Table of maximum zone-centre phonon frequency without LO shift, density and minimum optical phonon frequency for crystals that contain fluorine

For 11 crystals that contain fluorine, the maximum zone-centre phonon frequency without LO shift, density and minimum optical phonon frequency were calculated with PET-OMAD-S in UPET and are given in the table. The mean atomic mass column is derived from the formula, not from the calculations.

| crystal | max. phonon at Γ, no LO shift (cm⁻¹) | mean atomic mass (u) | density (g/cm³) | min. optical phonon at Γ (cm⁻¹) |
|---|---|---|---|---|
| BaAuSF (P4/nmm) | 273 | 96 | 7.98 | −100.48 |
| MgF2 (rutile) | 500 | 21 | 3.14 | −31.97 |
| CaF2 (Pnma) | 412 | 26 | 3.55 | 83.54 |
| SrIF (P4/nmm) | 281 | 78 | 4.92 | 54.53 |
| Co2PF (R-3m) | 497 | 42 | 6.99 | −59.09 |
| KHF2 (I4/mcm) | 1630 | 20 | 2.43 | 85.14 |
| CdF2 (P4_2/mnm) | 449 | 50 | 5.44 | −78.45 |
| RbZnF3 (cubic perovskite) | 371 | 42 | 4.98 | 115.59 |
| SrClF (half-Heusler) | 229 | 47 | 3.53 | 106.96 |
| CaF2 (fluorite) | 317 | 26 | 3.26 | 250.23 |
| ScF3 (Fm-3m) | 451 | 25 | 4.64 | −203.38 |

As a tendency, the mean atomic mass and the maximum zone-centre phonon frequency without LO shift move in opposite directions. CdF2 has a higher mean atomic mass than CaF2 (fluorite), 50 u against 26 u. Its maximum zone-centre phonon frequency without LO shift is nevertheless higher, 449 cm⁻¹ against 317 cm⁻¹. The maximum zone-centre phonon frequency without LO shift ranges from 229 cm⁻¹ for SrClF to 1630 cm⁻¹ for KHF2. In the table of phonon frequencies, imaginary modes are listed as negative numbers. Such modes indicate that the structure is unstable in the given form.